**Crystals of space group Fm-3m that contain bismuth: volume per atom and band gap**

Calculations with PBEsol in SIESTA 5.4.2 gave the volume per atom and band gap of 8 crystals of space group Fm-3m that contain bismuth, which are collected in this table. The mean atomic mass was obtained from the formula of each crystal, not from the calculations.

```
crystal     volume per atom (Å³)  mean atomic mass (u)  band gap (eV)
ScPb2BiS6                 25.572                  86.1          0.000
Cs2AgBiCl6                30.779                  79.5          1.630
Cs2NaBiCl6                31.565                  71.0          3.612
Rb2AgBiCl6                30.390                  70.0          1.615
Na3Bi                     27.616                  69.5          0.000
Ba2YBiO6                  15.975                  66.9          1.735
K2AgBiCl6                 30.160                  60.8          1.605
LaAl2BiO6                 10.726                  49.8          2.136
```

Sorting the crystals by mean atomic mass did not bring the band gaps into any clear order. Splitting the table into the 4 crystals that contain chlorine and the rest gave mean band gaps of 2.115 eV and 0.968 eV.